What follows is a table of density and volume per atom for 9 crystals of space group I4/mmm, computed with r2SCAN in VASP 6.6.1. Unlike the other columns, the mean atomic mass is simply worked out from the formula and is not a computed result.

```
crystal    density (g/cm³)  mean atomic mass (u)  volume per atom (Å³)
Nb2O5                3.350                    38                 18.82
Fe5Ni4               8.389                    57                 11.30
Rb2K2Br2O            3.033                    61                 33.23
Cd4CCl4              5.731                    67                 19.43
Sb2SeO2              6.981                    71                 16.86
Hf2TiCN2            10.985                    74                 11.21
TlCu2S2              6.834                    79                 19.22
SrAg2Ge2             6.926                    90                 21.51
TaPd3               13.622                   125                 15.24
```

There is a tendency for a higher density to go with a smaller volume per atom. It is a tendency, not a strict rule. An example that does not fit is SrAg2Ge2, whose density of 6.926 g/cm³ is higher than the 3.350 g/cm³ of Nb2O5, while its volume per atom, at 21.51 Å³, is larger than the 18.82 Å³ of Nb2O5. You might expect the crystal with more room per atom to be less dense, but SrAg2Ge2 is the denser one. Its atoms average 90 u, compared with 38 u in Nb2O5. As density is mean atomic mass divided by volume per atom, the higher mass is what tips the balance. Averaged over the 3 crystals that contain oxygen, the volume per atom is 22.97 Å³. For the remaining crystals the mean is 16.32 Å³.